Crystals that contain indium and their transverse speed of sound, band gap and Poisson's ratio

The table below lists the transverse speed of sound, band gap and Poisson's ratio of 12 crystals that contain indium, as calculated with PBEsol in the unnamed plane-wave code.

| crystal | transverse speed of sound (km/s) | band gap (eV) | Poisson's ratio |
|---|---|---|---|
| Sc2AlInO6 (R3) | 4.1 | 3.793 | 0.312 |
| In2SiGeO7 (Cm) | 3.1 | 2.467 | 0.327 |
| YAl2InN4 (P-42m) | 3.3 | 1.313 | 0.342 |
| Al2InAs2P (I-4m2) | 3.0 | 1.178 | 0.284 |
| AlIn3N4 (R-3m) | 3.8 | 0.818 | 0.261 |
| ScIn3N4 (Pm) | 2.8 | 0.721 | 0.341 |
| AlGaIn2As3P (Cm) | 2.7 | 0.449 | 0.275 |
| Al3InSe4 (Pm-3m) | 1.9 | 0.000 | 0.371 |
| In2SnTe (I-42d) | 1.7 | 0.000 | 0.310 |
| LiInTe2 (Imma) | 1.6 | 0.000 | 0.330 |
| In5SbAsP3 (R3m) | 2.3 | 0.000 | 0.302 |
| GaIn2As3 (Imm2) | 2.4 | 0.000 | 0.279 |

In general, a higher transverse speed of sound goes together with a larger band gap. Not every pair follows this pattern. For AlIn3N4 the transverse speed of sound is 3.8 km/s and for In2SiGeO7 it is 3.1 km/s, so AlIn3N4 has the higher transverse speed of sound, yet the band gap of AlIn3N4, 0.818 eV, is smaller than the 2.467 eV of In2SiGeO7.

Whether all of these crystals can actually be made is not shown by calculations of this kind, and some of them exist only on paper.